# Films that contain hafnium compared by work function, density of states near the Fermi level and mean nearest-neighbour distance

Here 7 films that contain hafnium are set side by side by their work function, density of states near the Fermi level and mean nearest-neighbour distance. Every value was computed with PBEsol using VASP 6.6.1.

| crystal | crystal structure | film | work function (eV) | DOS within 0.2 eV of the Fermi level (states/eV per atom) | mean nearest-neighbour distance (Å) |
|---|---|---|---|---|---|
| HfTiCN(110) | P4/mmm | 6.6 Å | 3.162 | 0.3 | 2.1485 |
| Hf4CN3(11-20) | R-3m | 4.8 Å | 3.649 | 0.5 | 2.1903 |
| HfNi(010) | Cmcm | 4.9 Å | 3.807 | 0.9 | 2.5742 |
| HfTiNi2Si4(100) | – | 8 Å, Hf at the surface | 4.114 | 0.4 | 2.3908 |
| HfCo2Si2(100) | I4/mmm | 7.4 Å | 4.663 | 1.0 | 2.3151 |
| Hf3Ta(10-10) | – | 11 Å, Ta at the surface | 4.782 | 1.5 | 2.9030 |
| HfCoIrSi2(110) | Cmme | 7.1 Å | 4.782 | 0.7 | 2.3308 |

Broadly speaking, a higher density of states near the Fermi level goes hand in hand with a larger work function in this table. HfCo2Si2(100) and HfCoIrSi2(110) go against the tendency: HfCo2Si2(100) has the higher density of states near the Fermi level of the two (1.0 states/eV per atom against 0.7 states/eV per atom), while its work function is smaller (4.663 eV against 4.782 eV). Of all the crystals listed, Hf3Ta(10-10) has the highest density of states near the Fermi level, namely 1.5 states/eV per atom, and HfTiCN(110) the lowest, namely 0.3 states/eV per atom.